# Comparing crystals that contain bismuth by net spin moments per atom

Below you will find 12 crystals that contain bismuth. Their net spin moments per atom were calculated with LAK, and VASP was the program used. Before these calculations, the crystal structures had been relaxed with r2SCAN. Only the mean atomic mass is not calculated here. It is simply derived from the formula of each crystal.

```
crystal	mean atomic mass (u)	net moment per atom (μB)
Cr3NiBi4 (P-3m1)	131	1.354
BiFeO3 (cubic perovskite)	63	0.952
MnFeBi2O6 (R-3)	62	0.733
ScMnFeBiO6 (R3)	46	0.727
FeRuBi2O6 (Cm)	67	0.600
LaFeBi2O6 (R3)	71	0.500
TiFePbBiO6 (Imm2)	62	0.500
Sr2FeBiO6 (P4/mmm)	54	0.459
TiFeBi2O6 (R-3)	62	0.400
KRu2BiO6 (Imm2)	55	0.400
RuBiO3 (cubic perovskite)	72	0.228
CrBiO3 (R3c)	62	0.000
```

Comparing net spin moment per atom and mean atomic mass in this table, no clear relation between the two appears. Among these crystals, Cr3NiBi4 has the largest net spin moment per atom (1.354 μB). The smallest value, 0.000 μB, is found for CrBiO3.